## Data brief: maximum atomic spin moments of crystals of four elements

The maximum atomic spin moments of 11 crystals of four elements were computed at the PBE level with FLEUR. The table below gives the results. Mean atomic masses were taken from the chemical formulas, not from the calculations.

| crystal | mean atomic mass (u) | max. spin moment of an atom (μB) |
|---|---|---|
| MnFeCo3Ni3 (P4mm) | 58.0 | 3.1 |
| LiFeNiPt (Pmmm) | 79.1 | 3.0 |
| ZrCrAgSe4 (P2/m) | 81.0 | 2.9 |
| Fe12Pt2SiGe (I4/mmm) | 72.6 | 2.6 |
| ZrHf2CrN4 (Pmm2) | 69.5 | 2.5 |
| VFeCoGe (F-43m) | 59.6 | 1.1 |
| La2AlRuO6 (C2/m) | 50.2 | 0.6 |
| Al5CoPt3Ru (Amm2) | 88.0 | 0.5 |
| Al3CoPtRu (P4mm) | 72.7 | 0.4 |
| ScV2IN2 (P-6m2) | 50.3 | 0.3 |
| CaOsTeO2 (P4/mmm) | 78.0 | 0.0 |

In this set, the mean atomic mass did not follow the maximum atomic spin moment in any clear way. MnFeCo3Ni3 had the largest maximum atomic spin moment, at 3.1 μB, and CaOsTeO2 the smallest, at 0.0 μB.